Crystals that contain manganese: calculated mean nearest-neighbour distance, elastic constant C11 and bulk modulus

The following table contains calculated mean nearest-neighbour distance, elastic constant C11 and bulk modulus for 7 crystals that contain manganese. All calculations used PET-OMat-S and were run in UPET.

| crystal | mean nearest-neighbour distance (Å) | C11 (GPa) | bulk modulus (GPa) |
|---|---|---|---|
| Mn5HgTe4Se2 (P3m1) | 2.664 | 48.9 | 35.0 |
| Mn2CoRuGe2 (P-6m2) | 2.467 | 252.0 | 142.0 |
| Mn9Ni2Pt (P4/mmm) | 2.513 | 229.0 | 146.8 |
| MnCoNi3Pd3 (P4mm) | 2.562 | 215.8 | 152.7 |
| YScMn2O6 (P-3m1) | 1.995 | 232.4 | 161.6 |
| MnRh2Si (Heusler) | 2.588 | 206.5 | 202.8 |
| MnCo2Si (Heusler) | 2.438 | 280.1 | 208.9 |

The mean nearest-neighbour distance and the elastic constant C11 are inversely correlated in this set: a larger mean nearest-neighbour distance is mostly accompanied by a lower elastic constant C11. Mn2CoRuGe2 and YScMn2O6 provide a counterexample. The mean nearest-neighbour distance of Mn2CoRuGe2 is larger (2.467 Å against 1.995 Å), but the elastic constant C11 of Mn2CoRuGe2 is higher (252.0 GPa against 232.4 GPa). Across the table, the elastic constant C11 is highest for MnCo2Si (280.1 GPa) and lowest for Mn5HgTe4Se2 (48.9 GPa).